### Overview of the calculated elastic constant C44 and longitudinal speed of sound of crystals that contain carbon

The table collects the calculated elastic constant C44 and longitudinal speed of sound of 12 crystals that contain carbon, obtained with PET-OMat-S as implemented in UPET.

| crystal | C44 (GPa) | longitudinal speed of sound (km/s) |
|---|---|---|
| Ti3Ta5C4 (P3m1) | 15.1 | 4.55 |
| Ru4Ge3C (R3) | 43.9 | 5.14 |
| Hf3V2CN4 (R3m) | 154.9 | 6.21 |
| HfVWC3 (P3m1) | 209.6 | 6.72 |
| Zr2HfCN2 (P3m1) | 158.5 | 6.87 |
| VW2CN2 (P3m1) | 163.8 | 6.92 |
| Zr2BC (P-3m1) | 157.6 | 7.39 |
| Si8GeC (R3m) | 55.7 | 7.75 |
| Ti3SiC4 (P-43m) | 57.2 | 7.88 |
| ZrCrCN (R3m) | 136.4 | 7.94 |
| Si5PbC6 (P3m1) | 107.0 | 8.41 |
| Si3C (P-4m2) | 105.6 | 9.15 |

Within this set, the elastic constant C44 cannot be inferred from the longitudinal speed of sound, as no clear trend connects the two.